### A table of point defects in crystals that contain potassium with maximum gap near the Fermi level, defect formation energy and maximum shift of a host atom

The maximum gap near the Fermi level, defect formation energy and maximum shift of a host atom below are computed values. We got them with PBEsol in the unnamed code, for 15 point defects in crystals that contain potassium.

| crystal | crystal structure | defect | max. gap near the Fermi level (eV) | defect formation energy (eV) | max. shift of a host atom (Å) |
|---|---|---|---|---|---|
| K2TiF6 | P-3m1 | F vacancy, cell of 26 atoms | 5.135 | 5.15 | 1.0 |
| K2WO4 | C2/m | K vacancy (site 2 of 2), cell of 27 atoms | 4.662 | 5.20 | 0.3 |
| K4Br3Cl | Im-3m | K vacancy, cell of 31 atoms | 4.231 | 4.11 | 0.2 |
| KCl | Immm | Cl vacancy, −1% biaxial strain in the (110) plane, cell of 31 atoms | 4.154 | 4.48 | 0.0 |
| K6Si2O7 | P2_1/c | H interstitial, cell of 31 atoms | 3.014 | 1.99 | 0.2 |
| K2Ge2Pb2O7 | P-3 | O vacancy (2-fold site), cell of 25 atoms | 2.822 | 3.39 | 0.5 |
| K2BrClO6 | R3m | Cl vacancy, cell of 69 atoms | 2.058 | 1.67 | 1.3 |
| Rb3KH2F2 | I4/mmm | H vacancy, cell of 31 atoms | 2.015 | 1.07 | 0.1 |
| K3Ta2NbO9 | P4/mmm | Nb-on-Ta antisite, cell of 30 atoms | 1.599 | 0.70 | 0.1 |
| K2HfSb2S6 | P-3 | S interstitial, cell of 34 atoms | 1.452 | 0.72 | 0.4 |
| KAuS | Cmcm | Au interstitial, cell of 25 atoms | 1.321 | 2.37 | 0.6 |
| CsKTl2O2 | P-1 | K vacancy, cell of 35 atoms | 1.316 | 2.29 | 0.3 |
| CsKAg4IBrCl4 | Pm | H interstitial, cell of 25 atoms | 1.124 | 1.01 | 1.9 |
| KLaZnH6 | P3m1 | H vacancy (site 2 of 2), cell of 53 atoms | 1.110 | 1.08 | 0.1 |
| KAgTe | P4/nmm | Te-on-Ag antisite, cell of 24 atoms | 0.476 | 1.55 | 0.6 |

Now compare the defect formation energy with the maximum gap near the Fermi level. A higher defect formation energy mostly comes with a larger maximum gap near the Fermi level. The trend isn't perfect. Compare the Te-on-Ag antisite in KAgTe with the Nb-on-Ta antisite in K3Ta2NbO9. Defect formation energy: 1.55 eV and 0.70 eV. Maximum gap near the Fermi level: 0.476 eV and 1.599 eV. So the Te-on-Ag antisite in KAgTe has the higher defect formation energy, but its maximum gap near the Fermi level is smaller. For the maximum gap near the Fermi level, the two ends are the F vacancy in K2TiF6 at 5.135 eV and the Te-on-Ag antisite in KAgTe at 0.476 eV.